**Computed net spin moments per atom of selected crystals that contain oxygen**

The following entries cover 6 crystals that contain oxygen. Their net spin moments per atom are calculated values, obtained with LDA+U in Quantum ESPRESSO 7.5. Before these calculations, the structures were relaxed with PBEsol. Mean atomic masses are derived from the formulae, not from the calculations.

| crystal | structure | mean atomic mass (u) | net moment per atom (μB) |
|---|---|---|---|
| LiCoPO4 | I-4 | 23.0 | 0.4 |
| Li2MnFeO4 | P2 | 23.6 | 0.0 |
| MgVO3 | Cmcm | 24.6 | 0.2 |
| CrFeO3 | R32 | 31.2 | 0.0 |
| MnO2 | Fd-3m | 29.0 | 1.0 |
| Ca2NiWO6 | Fm-3m | 41.9 | 0.2 |

Sorting the crystals by mean atomic mass leaves the net spin moment per atom without any clear pattern.